Using MACE, the minimum optical phonon frequency and shear modulus were calculated at the MACE-MPA-0+D3(BJ) level for 18 crystals of four elements, and the values are summarised in the following table.

```
crystal     structure  min. optical phonon at Γ (cm⁻¹)  shear modulus (GPa)
AgSbH4O4         P2/m                             -163                 14.6
ZrTiSn2S8          P2                               53                 23.2
HfTiSn2S8        C2/m                               43                 29.1
Al2Ga2Sb3P         Pm                               52                 29.1
Al2GaSbAs2       Imm2                               73                 31.3
WMoTeSe3         P2/m                               22                 31.6
CaAgPO4          Cmcm                               44                 39.3
W2Mo2SeS7        P3m1                               15                 41.0
Sc2GaInO6       P-3m1                               46                 44.2
LaGaIn2O6          R3                              114                 54.3
YAl2InO6           Cm                               65                 60.3
Sr2LuFeO6       Fm-3m                             -123                 67.8
Ba2ZrPbO6       Fm-3m                             -113                 69.9
ScAlB2N4        P-42m                              245                 86.9
SrCaHf2O6      P4/mmm                             -134                 90.6
Mg4TiSiO8       F-43m                              180                 94.4
BaHfAl2O6      P4/mmm                             -180                 95.9
SrZrAl2O6      P4/mmm                             -206                133.8
```

At 245 cm⁻¹, the minimum optical phonon frequency of ScAlB2N4 is the highest in the set. The lowest value, -206 cm⁻¹, belongs to SrZrAl2O6. For the crystals in the table, the minimum optical phonon frequency and the shear modulus appear to be unrelated. The mean minimum optical phonon frequency is -154 cm⁻¹ for the 3 crystals that contain strontium and 33 cm⁻¹ for those that do not. A negative frequency in this table should be read as an imaginary one, and any such mode indicates that the structure is unstable in the form considered.